For 7 crystals that contain rubidium, we calculated the effective hole masses with PBE, using CP2K. The results are collected in the table below. Before the calculations reported here, each structure was relaxed with PBEsol. The mean atomic mass needs no calculation beyond the formula of each crystal.

```
crystal	mean atomic mass (u)	hole mass (mₑ)
RbTlPb2I6 (P4/mmm)	146.56	0.13
Rb2MgZnH6 (Fm-3m)	26.67	0.46
CsRbPb2Cl6 (P4/mmm)	84.55	0.18
CsRbO2 (Pmmn)	62.59	2.79
CsRbGe2Cl6 (P4/mmm)	57.63	0.07
RbLiTaNbO6 (R3m)	46.23	1.56
CsRbO2 (Pmmm)	62.59	2.48
```

At the top end of the effective hole mass values sits CsRbO2 (Pmmn) with 2.79 mₑ. At the bottom end is CsRbGe2Cl6 with 0.07 mₑ. We find no clear relation between the effective hole mass and the mean atomic mass in this table. The mean effective hole mass is 2.28 mₑ among the 3 entries that contain oxygen and 0.21 mₑ among those that do not.